### Gap between filled and empty levels and maximum atomic spin moment for a set of point defects in crystals that contain chromium

For this exercise we computed the gap between filled and empty levels and maximum atomic spin moment of 6 point defects in crystals that contain chromium with r2SCAN+rVV10, using VASP 6.6.1, and collected the results in the following table.

<table>
<tr><th>crystal</th><th>crystal structure</th><th>defect</th><th>gap between filled and empty levels (eV)</th><th>max. spin moment of an atom (μB)</th></tr>
<tr><td>CrO3</td><td>Ama2</td><td>Cl-doped, cell of 32 atoms</td><td>0.06</td><td>0.47</td></tr>
<tr><td>CrCl3</td><td>R-3</td><td>Cr vacancy, cell of 31 atoms</td><td>0.06</td><td>2.94</td></tr>
<tr><td>CrSBr</td><td>Pmmn</td><td>Cr vacancy, cell of 35 atoms</td><td>0.18</td><td>3.05</td></tr>
<tr><td>CrClO</td><td>Pmmn</td><td>O vacancy, cell of 23 atoms</td><td>0.92</td><td>2.95</td></tr>
<tr><td>CrPS4</td><td>C2/m</td><td>P-on-Cr antisite, cell of 36 atoms</td><td>1.02</td><td>3.00</td></tr>
<tr><td>CrBr3</td><td>R-3</td><td>Br interstitial, cell of 33 atoms</td><td>1.06</td><td>3.05</td></tr>
</table>

As a rule, though not without exceptions, the crystals whose gap between filled and empty levels is larger are also those whose maximum atomic spin moment is larger. You can see an exception in the P-on-Cr antisite in CrPS4 and the Cr vacancy in CrSBr: the P-on-Cr antisite in CrPS4 has the larger gap between filled and empty levels of the two, 1.02 eV compared with 0.18 eV, and still its maximum atomic spin moment (3.00 μB) is smaller than that of the Cr vacancy in CrSBr (3.05 μB).